# Mean nearest-neighbour distance and surface energy for a set of films with (010) faces

This entry covers 16 films with (010) faces. Their mean nearest-neighbour distance and surface energy were calculated with PET-OMAD-S+D3(BJ), using UPET 0.3.1.

| crystal | crystal structure | film | mean nearest-neighbour distance (Å) | surface energy (J/m²) |
|---|---|---|---|---|
| Bi3SbTe4Se2(010) | Cm | 6.4 Å | 2.82 | 0.8 |
| ZnCd3HgTe5(010) | Cm | 4.5 Å | 2.67 | 0.4 |
| ZnCdSe2(010) | Cm | 10.3 Å | 2.45 | 0.6 |
| Ga5SbAs4(010) | Cm | 8.2 Å | 2.45 | 0.9 |
| AlGa2As3(010) | Imm2 | 6.0 Å | 2.43 | 0.9 |
| Al4SbAsP2(010) | Cm | 8.1 Å | 2.38 | 1.0 |
| Al2InP3(010) | Imm2 | 11.9 Å | 2.36 | 1.3 |
| ZnCdHgS3(010) | Imm2 | 4.0 Å | 2.35 | 0.5 |
| Al5InP6(010) | Cm | 5.9 Å | 2.35 | 1.3 |
| YIn2N3(010) | Immm | 4.8 Å | 2.30 | 1.3 |
| Zn5TeSeS3(010) | Imm2 | 3.9 Å | 2.30 | 0.6 |
| HfO2(010) | P2_1/c | 10.3 Å | 2.02 | 3.2 |
| Mg3ZnO4(010) | C2/m | 6.0 Å | 2.00 | 2.6 |
| ScAlIn2N4(010) | Cm | 5.1 Å | 1.95 | 2.0 |
| YNbO4(010) | C2/c | 5.5 Å | 1.90 | 1.6 |
| SnSiO4(010) | Cmmm | 6.4 Å | 1.84 | 1.4 |

In this table, the surface energy tends to be lower where the mean nearest-neighbour distance is larger. Ga5SbAs4(010) has a larger mean nearest-neighbour distance than ZnCdHgS3(010), at 2.45 Å against 2.35 Å. Yet its surface energy is higher, at 0.9 J/m² against 0.5 J/m².